Table of outward shift of the neighbours and maximum gap near the Fermi level for a set of point defects in crystals that contain selenium

This report covers 12 point defects in crystals that contain selenium. Their outward shift of the neighbours and maximum gap near the Fermi level were obtained from PBEsol calculations carried out in GPAW and are given in the following table.

```
crystal,crystal structure,defect,mean outward shift of neighbours (Å),max. gap near the Fermi level (eV)
ZnTl2GeSe4,I-42m,"Ge vacancy, cell of 31 atoms",0.3,0.2
MgScSe2I,I-4m2,"I vacancy, cell of 24 atoms",0.2,1.7
Ga4Se3S,–,"Se-on-Ga antisite (site 4 of 4), sheet, cell of 32 atoms",0.2,0.7
BiSbTe2Se,–,"Se-on-Sb antisite, sheet, cell of 20 atoms",0.1,0.2
PtSeS,–,"S-on-Se antisite, sheet, cell of 36 atoms",0.0,1.5
Ge2SeS,–,"S-on-Se antisite, sheet, cell of 36 atoms",0.0,1.1
WSe2,–,"Se vacancy, sheet, cell of 35 atoms",0.0,1.2
Zn2HgSeS2,P3m1,"Zn vacancy (site 1 of 4), cell of 35 atoms",-0.1,0.3
Zn2InCuSe4,I-42m,"In vacancy, cell of 31 atoms",-0.2,0.5
Ga6Te3SeS2,–,"Ga vacancy (next to 1 Ga and 3 Te), sheet, cell of 35 atoms",-0.3,0.6
GaSe,–,"Ga vacancy, sheet, cell of 31 atoms",-0.4,1.1
YInTeSe,R3m,"Te vacancy, cell of 27 atoms",-0.5,0.7
```

The data do not show any evident connection between the outward shift of the neighbours and the maximum gap near the Fermi level.